Table of work function and net spin moment per atom for films that contain zirconium

Values of work function and net spin moment per atom are given for 16 films that contain zirconium. They were obtained from PBE calculations run in VASP.

| crystal | crystal structure | film | work function (eV) | net moment per atom (μB) |
|---|---|---|---|---|
| Zr3VO8(001) | Immm | 10.2 Å | 4.660 | 0.083 |
| ZrVW2Si4(010) | – | 10 Å, V at the surface | 4.212 | 0.173 |
| ZrCrRu2(110) | P4/mmm | 8.9 Å | 4.195 | 0.478 |
| ZrTiCoSi2(100) | I-4m2 | 7.6 Å | 4.079 | 0.153 |
| ZrTiCu2(001) | – | 12 Å, Zr at the surface | 3.996 | 0.149 |
| Zr2Fe3Rh5(110) | – | 11 Å, Zr at the surface | 3.908 | 1.164 |
| ZrCoH3(100) | Cmcm | 7.1 Å | 3.722 | 0.162 |
| ZrHf2TiSi4(010) | – | 11 Å, Ti at the surface | 4.184 | 0.143 |
| Zr2Al3Co3(100) | – | 8 Å, Co at the surface | 3.926 | 0.067 |
| Zr2Ti9Sn(0001) | – | 7 Å, Zr at the surface | 4.061 | 0.189 |
| ZrHfCrN3(110) | I4mm | 4.5 Å | 2.655 | 0.456 |
| Zr2Ir3Ru3(111) | – | 9 Å, Ru at the surface | 4.434 | 0.000 |
| Zr2VN3(10-10) | – | 8 Å, V at the surface | 3.420 | 0.141 |
| ZrHfTi2Si4(010) | – | 10 Å, Zr at the surface | 3.729 | 0.090 |
| YZr2Cu3(110) | – | 7 Å, Zr at the surface | 3.750 | 0.221 |
| ZrFe(0001) | – | 8 Å, Fe at the surface | 4.239 | 1.036 |

The net spin moment per atom is largest for Zr2Fe3Rh5(110) and smallest for Zr2Ir3Ru3(111), at 1.164 μB and 0.000 μB respectively. No clear relation between work function and net spin moment per atom appears in this table. Zr2Fe3Rh5(110) (work function 3.908 eV) and Zr2Al3Co3(100) (work function 3.926 eV) are nearly equal in work function but not in net spin moment per atom, which is 1.164 μB for Zr2Fe3Rh5(110) and 0.067 μB for Zr2Al3Co3(100).